Maximum shift of a host atom and outward shift of the neighbours of point defects in crystals that contain lanthanum, a worked exercise

For this exercise we take 17 point defects in crystals that contain lanthanum and tabulate their maximum shift of a host atom and outward shift of the neighbours. Every value was calculated with PBEsol, using VASP.

| crystal | crystal structure | defect | max. shift of a host atom (Å) | mean outward shift of neighbours (Å) |
|---|---|---|---|---|
| LaFe4P12 | Im-3 | La-on-Fe antisite, cell of 34 atoms | 0.97 | 0.39 |
| LaH2 | fluorite | La vacancy, cell of 47 atoms | 0.30 | 0.30 |
| LaYAl2O6 | Imm2 | Y vacancy, cell of 39 atoms | 0.28 | 0.24 |
| LaYTa2O8 | P2 | Y-on-Ta antisite (site 2 of 2), cell of 24 atoms | 0.31 | 0.20 |
| La2C2IBr | – | La vacancy (5-fold site), sheet, cell of 23 atoms | 0.30 | 0.20 |
| La2O3 | P6/mmm | O vacancy, +2% biaxial strain in the (0001) plane, cell of 29 atoms | 0.12 | 0.12 |
| LaCo2C2 | I4/mmm | C vacancy, cell of 24 atoms | 0.06 | 0.05 |
| La3YO6 | P3m1 | O vacancy (site 6 of 6), cell of 29 atoms | 0.08 | 0.02 |
| La2LuY3O9 | P3m1 | O vacancy (site 8 of 9), cell of 44 atoms | 0.08 | 0.01 |
| LaTlSe2 | R-3m | Se-on-Tl antisite, cell of 28 atoms | 0.03 | 0.00 |
| LaYTe6 | – | Te vacancy (next to 2 La and 4 Te), sheet, cell of 31 atoms | 0.06 | 0.00 |
| La2BiSb | R-3m | La vacancy, cell of 27 atoms | 0.05 | 0.00 |
| La2H5 | I4_1/amd | H vacancy (14-fold site), cell of 27 atoms | 0.07 | -0.02 |
| LaGa2 | Cmmm | Ga vacancy, −2.4% biaxial strain in the (11-20) plane, cell of 23 atoms | 0.10 | -0.06 |
| LaPd3 | Cu3Au type | La vacancy, cell of 31 atoms | 0.10 | -0.10 |
| LaCo2B2 | I4/mmm | Co vacancy, cell of 24 atoms | 0.31 | -0.24 |
| LaP5 | P2_1/m | P vacancy (5-fold site), cell of 35 atoms | 0.60 | -0.30 |

Knowing the outward shift of the neighbours of a crystal in this table tells us little about its maximum shift of a host atom. Looking down the maximum shift of a host atom column, the values run from 0.03 Å for the Se-on-Tl antisite in LaTlSe2 up to 0.97 Å for the La-on-Fe antisite in LaFe4P12.